### Point defects in crystals that contain carbon and their change in volume per atom and distance to the site's neighbours

The table lists 8 point defects in crystals that contain carbon. For each one it gives the change in volume per atom and distance to the site's neighbours. All values were calculated with r2SCAN in VASP.

```
crystal    crystal structure                      defect  change in volume (%)  mean distance to neighbours (Å)
GeC                     P3m1                      20% Sb                  17.5                             2.44
Zr2SnC              P6_3/mmc                      25% Sc                   0.3                             2.31
Ti2GaC              P6_3/mmc                      25% Si                   4.7                             2.69
Si6GeSn4C                 Pm                    8.33% Al                   0.9                             2.45
NaCNO                    R3m  Mg-doped, cell of 32 atoms                  -2.0                             2.16
TaNbC2                 P-3m1                     6.25% O                  -0.1                             2.21
MoSiC2                P6_3mc                     6.25% N                  -0.9                             1.94
Si3C                   P-4m2   B-doped, cell of 32 atoms                   0.8                             2.05
```

- Ti2GaC with 25% Si has the largest distance to the site's neighbours in the table, with 2.69 Å. MoSiC2 with 6.25% N has the smallest distance to the site's neighbours, with 1.94 Å.
- Crystals with a larger change in volume per atom tend to have a larger distance to the site's neighbours as well.
- The trend is not strict. For B-doped Si3C the change in volume per atom is 0.8 %, for TaNbC2 with 6.25% O it is -0.1 %. So B-doped Si3C has the larger change in volume per atom. But the distance to the site's neighbours of B-doped Si3C (2.05 Å) is smaller than that of TaNbC2 with 6.25% O (2.21 Å).
- Take the 3 crystals that contain silicon. On average, their distance to the site's neighbours is 2.15 Å. The other crystals average 2.36 Å.